Calculated work function and mean nearest-neighbour distance for films with (11-20) faces

This memo reports work function and mean nearest-neighbour distance for 16 films with (11-20) faces. All values come from PBE calculations in the unnamed code.

```
crystal           crystal structure                    film  work function (eV)  mean nearest-neighbour distance (Å)
WO3(11-20)                   P6/mmm                   5.0 Å                5.85                                 1.82
PdPtF6(11-20)                   R-3                   5.3 Å                7.74                                 1.93
Si2GeC(11-20)                   R3m                   5.2 Å                4.79                                 2.00
MoN(11-20)                 P6_3/mmc                   4.3 Å                4.04                                 2.07
GeSn4C3(11-20)                 P3m1                   5.6 Å                4.44                                 2.10
WN(11-20)                   WC type                  11.5 Å                4.46                                 2.15
NiAs(11-20)               NiAs type                   3.6 Å                4.61                                 2.33
CoNiRuGe6(11-20)               P3m1                   6.1 Å                4.58                                 2.43
MnNiTeSe(11-20)                P3m1                   5.8 Å                4.92                                 2.44
Cu2TeSe(11-20)                P-6m2                   4.1 Å                5.00                                 2.49
CaSi2(11-20)                   R-3m                   5.8 Å                3.62                                 2.57
Ga2BiSb(11-20)                  R3m                   6.7 Å                4.33                                 2.72
AlAg(11-20)                    R-3m                  10.4 Å                4.23                                 2.76
In2SbP(11-20)                  R-3m                   8.0 Å                4.13                                 2.76
Mg2Hf5Al3(11-20)                  –  8 Å, Mg at the surface                3.34                                 2.93
ZrHf(11-20)                 WC type                  12.9 Å                3.11                                 3.07
```

PdPtF6(11-20) has the largest work function in the table, at 7.74 eV, and ZrHf(11-20) the smallest, at 3.11 eV. In general, where the mean nearest-neighbour distance is larger, the work function is smaller. Cu2TeSe(11-20) and MoN(11-20) go the other way. Cu2TeSe(11-20) has the larger mean nearest-neighbour distance, 2.49 Å against 2.07 Å, and still its work function is larger, 5.00 eV against 4.04 eV.